Calculated maximum atomic spin moment, degree of spin polarisation near the Fermi level and density of states near the Fermi level: crystals that contain strontium

This table covers 10 crystals that contain strontium. For each crystal it gives maximum atomic spin moment, degree of spin polarisation near the Fermi level and density of states near the Fermi level, as calculated with PBEsol in GPAW.

| crystal | max. spin moment of an atom (μB) | degree of spin polarisation (%) | DOS within 0.2 eV of the Fermi level (states/eV per atom) |
|---|---|---|---|
| Sr2TiCoO6 (P4/mmm) | 1.200 | 88 | 0.417 |
| Sr2MnFeO6 (P4/mmm) | 2.825 | 32 | 0.273 |
| Sr2MnS4 (I4/mmm) | 2.853 | 39 | 0.420 |
| Sr2MnCoO6 (P4/mmm) | 2.407 | 16 | 0.571 |
| Sr2VSbO6 (P4/mmm) | 1.369 | 70 | 0.241 |
| SrCaHfIrO6 (I-4) | 0.530 | 49 | 0.441 |
| SrCo2 (cubic Laves) | 1.435 | 70 | 1.503 |
| SrReTeO6 (P312) | 0.797 | 96 | 0.434 |
| SrMn2Sb2 (P-3m1) | 2.994 | 47 | 1.169 |
| SrCaVO4 (I4mm) | 0.724 | 82 | 0.313 |

The degree of spin polarisation near the Fermi level and the maximum atomic spin moment tend to move in opposite directions in this table. The tendency fails for Sr2TiCoO6 and SrCaHfIrO6. The degree of spin polarisation near the Fermi level is 88 % for Sr2TiCoO6 and 49 % for SrCaHfIrO6. The maximum atomic spin moment is 1.200 μB for Sr2TiCoO6 and 0.530 μB for SrCaHfIrO6, so that of Sr2TiCoO6 is larger. Crystals that contain manganese number 4. Their maximum atomic spin moment averages 2.770 μB. The rest average 1.009 μB.